We use GPAW 26.7.0 with PBEsol+D3(BJ) to calculate the band gap and electron affinity of 11 films that contain aluminium. The table shows the results. For the geometry, we rely on a prior relaxation with PBE.

```
crystal	crystal structure	film	band gap (eV)	electron affinity (eV)
Al2InAs3(010)	Imm2	6.2 Å	0.193	5.01
AlBAs2(11-20)	R3m	9.3 Å	0.415	4.43
Al4GaP5(100)	I-4	8.7 Å	0.671	4.92
CaAl2Ge2(11-20)	P-3m1	4.2 Å	0.797	3.62
Al2SbAs(11-20)	R3m	8.5 Å	0.885	4.22
AlP(11-20)	wurtzite	15.5 Å	1.813	3.89
AlIn2As2P(010)	Cm	4.2 Å	1.825	3.51
GaAlN2(11-20)	P3m1	7.9 Å	2.066	3.69
AlN(10-10)	wurtzite	8.1 Å	2.534	3.14
AlH3(11-20)	R-3c	4.5 Å	2.844	3.44
Al2BN3(100)	Cmc2_1	13.4 Å	2.987	2.00
```

The largest band gap we find is that of Al2BN3(100), 2.987 eV, and the smallest band gap is that of Al2InAs3(010), 0.193 eV. Crystals with a larger electron affinity tend to have a smaller band gap.

The trend breaks for AlP(11-20) and CaAl2Ge2(11-20). Although the electron affinity of AlP(11-20) is larger (3.89 eV, compared with 3.62 eV for CaAl2Ge2(11-20)), the band gap of AlP(11-20) is larger (1.813 eV, compared with 0.797 eV). The electron affinity is almost the same for CaAl2Ge2(11-20) (3.62 eV) and GaAlN2(11-20) (3.69 eV). Their band gaps, 0.797 eV and 2.066 eV, are clearly different.